## Crystals that contain sodium: Poisson's ratio, transverse speed of sound and maximum zone-centre phonon frequency without LO shift

Below are Poisson's ratio, transverse speed of sound and maximum zone-centre phonon frequency without LO shift of 17 crystals that contain sodium. All values were calculated in VASP with PBE.

| crystal | structure | Poisson's ratio | transverse speed of sound (km/s) | max. phonon at Γ, no LO shift (cm⁻¹) |
|---|---|---|---|---|
| Na3LiI4 | P-43m | 0.40 | 0.917 | 252.4 |
| NaAuHg | P-6m2 | 0.35 | 0.970 | 137.4 |
| Na3LiBr4 | P-43m | 0.39 | 1.188 | 271.4 |
| NaLiHg | P-6m2 | 0.32 | 1.212 | 248.5 |
| Cs2NaLaCl6 | Fm-3m | 0.28 | 1.661 | 264.4 |
| Cs2NaBiF6 | Fm-3m | 0.28 | 1.769 | 426.5 |
| K2Na2PBr | P4mm | 0.29 | 1.896 | 239.1 |
| Cs2NaInF6 | Fm-3m | 0.28 | 1.913 | 447.8 |
| Cs2NaYF6 | Fm-3m | 0.28 | 1.965 | 447.9 |
| NaLiBrCl | R3m | 0.30 | 2.033 | 289.2 |
| KNa2PS4 | I-42m | 0.32 | 2.192 | 515.2 |
| KNaLi2Se2 | P4mm | 0.26 | 2.194 | 376.1 |
| NaAgO | P4/mmm | 0.27 | 2.382 | 570.3 |
| NaLiCu2O4 | P-1 | 0.29 | 2.864 | 629.9 |
| NaF | rock salt | 0.23 | 3.343 | 228.8 |
| NaLiTa2O4 | P-3m1 | 0.23 | 3.386 | 651.2 |
| NaLaZr2O6 | P4/mmm | 0.29 | 3.818 | 744.7 |

The maximum zone-centre phonon frequency without LO shift ranges from 137.4 cm⁻¹ for NaAuHg to 744.7 cm⁻¹ for NaLaZr2O6. Maximum zone-centre phonon frequency without LO shift and transverse speed of sound tend to rise together. Compared with NaF, Cs2NaBiF6 has the higher maximum zone-centre phonon frequency without LO shift (426.5 cm⁻¹ against 228.8 cm⁻¹), yet its transverse speed of sound of 1.769 km/s is lower than the 3.343 km/s of NaF. The 4 crystals that contain oxygen have a mean maximum zone-centre phonon frequency without LO shift of 649.0 cm⁻¹, the others one of 318.8 cm⁻¹.